Table of static permittivity, birefringence and elastic constant C13 for crystals that contain cadmium

The table below lists the static permittivity, birefringence and elastic constant C13 of 9 crystals that contain cadmium. All values were calculated with PBEsol in VASP.

```
crystal    structure  static relative permittivity  birefringence, extraordinary less ordinary index  C13 (GPa)
Be3CdSeS3       P3m1                             8                                            0.1085       42.8
TiCdN2         I-42d                            16                                            0.0609      131.1
MgBeCdS3        P3m1                             9                                            0.0132       47.6
Mg4CdS5        I-4m2                             7                                           -0.0118       52.6
ZrCdO3           R32                            22                                           -0.0649      105.7
ZrCdO3           R-3                            17                                           -0.1143       96.0
CdTiO3           R3c                            42                                           -0.1630       89.0
BaCdC2O6        R-3m                            13                                           -0.2201       48.3
CdCO3           R-3c                            10                                           -0.2559       78.9
```

The elastic constant C13 ranges from 42.8 GPa for Be3CdSeS3 to 131.1 GPa for TiCdN2. The static permittivity and the elastic constant C13 tend to go together here. Where the static permittivity is higher, the elastic constant C13 is mostly higher as well. Compare CdTiO3 with TiCdN2: the static permittivity of CdTiO3 is higher (42 against 16), while its elastic constant C13 is lower (89.0 GPa against 131.1 GPa). This runs against the tendency. Of the crystals listed, 3 contain sulfur. Their mean elastic constant C13 is 47.7 GPa, while that of the others is 91.5 GPa.